# Worked example: minimum direct gap, maximum zone-centre phonon frequency without LO shift, formation energy and lattice parameter c of crystals of space group P4_2/nmc

For this exercise we calculated the minimum direct gap, maximum zone-centre phonon frequency without LO shift, formation energy and lattice parameter c of 7 crystals of space group P4_2/nmc with PBEsol, using VASP, and collected the results in the table.

| crystal | minimum direct gap (eV) | max. phonon at Γ, no LO shift (cm⁻¹) | formation energy (eV/atom) | c (Å) |
|---|---|---|---|---|
| ZrSe2 | 0.45 | 229.4 | -1.1015 | 6.6159 |
| SnO2 | 0.99 | 702.9 | -1.6335 | 5.3938 |
| NaClO4 | 5.08 | 1107.3 | -0.6290 | 6.1560 |
| LiClO4 | 5.51 | 1104.4 | -0.6159 | 5.1411 |
| KClO4 | 5.52 | 1097.3 | -0.7450 | 7.0080 |
| RbClO4 | 5.56 | 1088.4 | -0.7617 | 7.3322 |
| CsClO4 | 5.67 | 1076.9 | -0.7850 | 7.7260 |

- In most cases, the crystal with the higher formation energy also has the higher maximum zone-centre phonon frequency without LO shift.
- The tendency does not hold for ZrSe2 and SnO2. The formation energy of ZrSe2 is higher, -1.1015 eV/atom against -1.6335 eV/atom, but its maximum zone-centre phonon frequency without LO shift, 229.4 cm⁻¹, is lower than that of SnO2, 702.9 cm⁻¹.
- Of the crystals in the table, NaClO4 has the highest maximum zone-centre phonon frequency without LO shift, 1107.3 cm⁻¹, and ZrSe2 has the lowest, 229.4 cm⁻¹.